# Densities of states at the Fermi level in crystals of four elements, calculated values

For 7 crystals of four elements, the table gives the densities of states at the Fermi level as calculated with LAK using VASP 6.6.1. All structures come from an earlier relaxation with PBEsol. No calculation is needed for the mean atomic mass, which the formula fixes.

```
crystal             mean atomic mass (u)  DOS at the Fermi level (states/eV per atom)
AlGa2AsP4 (P-4m2)                   45.7                                         0.07
TaWCN (Cm)                          97.7                                         0.07
AlGa2Sb4As (P-4m2)                  91.0                                         0.10
Sr2RuPbO6 (I4/m)                    58.0                                         0.19
La2TiInO6 (P4/mmm)                  53.7                                         0.38
Cs2HgBiF6 (Fm-3m)                   78.9                                         0.39
InFeAgPd (F-43m)                    96.2                                         0.44
```

Sorting the table by density of states at the Fermi level leaves the mean atomic mass without a clear pattern.